**Computed shear modulus and volume per atom for crystals that contain zirconium**

The table below lists the shear modulus and volume per atom of 10 crystals that contain zirconium, calculated at the MACE-MPA-0+D3(BJ) level with MACE. The mean atomic mass given in the table follows from the composition alone and does not depend on the calculations.

```
crystal,structure,shear modulus (GPa),mean atomic mass (u),volume per atom (Å³)
BaSrZrTiO6,F-43m,94,46.00,13.59
Y2MgZrO6,P2_1/c,85,38.93,12.33
Sr2ZrHfO6,C2/m,83,54.09,13.93
Y2ZrZnO6,P2_1/c,74,43.04,12.52
ZrTeO4,Cmmm,57,47.14,13.70
Zr3HfS8,C2/c,36,59.05,20.12
ZrNCl,Pmmn,25,46.89,20.18
ZrTiO4,Pmc2_1,23,33.85,18.42
ZrHfBr2Cl6,P1,7,64.22,29.12
ZrHfBr6Cl2,P1,7,82.00,31.07
```

- A mean shear modulus of 13 GPa is found for the 3 crystals that contain chlorine, against 65 GPa for the remaining crystals.
- The volume per atom tends to decrease as the shear modulus increases, so that crystals whose shear modulus is higher mostly show a smaller volume per atom.
- Not all pairs follow the trend. For BaSrZrTiO6, the shear modulus is higher than for Y2MgZrO6 (94 GPa against 85 GPa), while the volume per atom of BaSrZrTiO6 (13.59 Å³) is larger than that of Y2MgZrO6 (12.33 Å³).